Below are 11 point defects in crystals that contain lithium. For each, the table gives density of states near the Fermi level and defect formation energy as calculated with PBEsol in GPAW.

<table>
<tr><th>crystal</th><th>crystal structure</th><th>defect</th><th>DOS within 0.4 eV of the Fermi level (states/eV per atom)</th><th>defect formation energy (eV)</th></tr>
<tr><td>Li2InNi</td><td>F-43m</td><td>Ni-on-Li antisite (next to 4 In and 4 Li), cell of 32 atoms</td><td>0.44</td><td>0.275</td></tr>
<tr><td>Li11Mg</td><td>P-6m2</td><td>Li vacancy (site 3 of 6), cell of 47 atoms</td><td>0.46</td><td>0.641</td></tr>
<tr><td>Li3Pb</td><td>Fm-3m</td><td>Li vacancy (next to 4 Li and 4 Pb), cell of 31 atoms</td><td>0.34</td><td>0.729</td></tr>
<tr><td>Li3Ga2Ag3</td><td>P-6m2</td><td>Ga vacancy (site 1 of 2), cell of 23 atoms</td><td>0.33</td><td>0.815</td></tr>
<tr><td>Li2ZnPd4Sn</td><td>R-3m</td><td>Pd-on-Zn antisite, cell of 32 atoms</td><td>0.37</td><td>1.179</td></tr>
<tr><td>Li2InAg</td><td>F-43m</td><td>Ag vacancy, cell of 31 atoms</td><td>0.33</td><td>1.236</td></tr>
<tr><td>Li2CdGe2Sn</td><td>R3m</td><td>Cd vacancy, cell of 23 atoms</td><td>0.23</td><td>1.585</td></tr>
<tr><td>LiB2C4</td><td>Amm2</td><td>B-on-Li antisite, cell of 28 atoms</td><td>0.12</td><td>1.709</td></tr>
<tr><td>LiGa</td><td>Fd-3m</td><td>Ga-on-Li antisite, cell of 32 atoms</td><td>0.21</td><td>1.741</td></tr>
<tr><td>Sr2LiGe3</td><td>Pnnm</td><td>Sr vacancy (11-fold site), cell of 47 atoms</td><td>0.27</td><td>2.753</td></tr>
<tr><td>Li2GaRh</td><td>F-43m</td><td>Ga vacancy, cell of 31 atoms</td><td>0.32</td><td>2.803</td></tr>
</table>

The density of states near the Fermi level mostly runs against the defect formation energy. A higher defect formation energy tends to mean a lower density of states near the Fermi level. The Ga vacancy in Li2GaRh goes against this: its defect formation energy is higher than that of the B-on-Li antisite in LiB2C4 (2.803 eV against 1.709 eV), yet its density of states near the Fermi level is higher (0.32 states/eV per atom against 0.12 states/eV per atom).

Defect energies are for neutral defects, with atoms exchanged with the pure elements.